The table lists 9 single layers that contain sulfur. For each crystal it gives the in-plane Young's modulus and ionisation energy. All values were calculated with PBEsol in GPAW.

```
crystal     in-plane Young's modulus (N/m)  ionisation energy (eV)
Cs2S                                     9                    2.29
Pb2SeS                                  45                    4.39
BeAl2S4                                125                    5.17
SiS2                                    14                    5.52
W2SeS3                                 142                    5.56
Ga4TeSeS2                               71                    5.78
PtSeS                                   73                    5.95
In2SeS                                  54                    6.19
Li3AlGa2S6                              40                    7.00
```

The highest in-plane Young's modulus belongs to W2SeS3, with 142 N/m. The lowest belongs to Cs2S, with 9 N/m. The ionisation energy and the in-plane Young's modulus seem unrelated in this set. SiS2 has an ionisation energy of 5.52 eV, and W2SeS3 one of 5.56 eV. These are nearly equal. The in-plane Young's modulus is 14 N/m for SiS2 but 142 N/m for W2SeS3.